We calculated volume per atom and density for 6 crystals of the WC type. All values come from PBEsol calculations carried out in the unnamed plane-wave code.

| crystal | volume per atom (Å³) | density (g/cm³) |
|---|---|---|
| NbSe | 17.3 | 8.24 |
| MoSi | 14.5 | 7.08 |
| ZnPt | 14.3 | 15.12 |
| MoC | 10.2 | 8.82 |
| AlCu | 13.2 | 5.68 |
| MoGe | 15.5 | 9.02 |

The density and the volume per atom vary largely independently of one another across the table. The relation used throughout is simple: density equals mean atomic mass over volume per atom. Taking the mass in u and the volume in Å³, the ratio times 1.6605 is the density in g/cm³. The density ranges from 5.68 g/cm³ for AlCu to 15.12 g/cm³ for ZnPt. In the series MoC 8.82 g/cm³, MoSi 7.08 g/cm³, MoGe 9.02 g/cm³, only one element changes, moving down a group of the periodic table, but the density does not change in a single direction.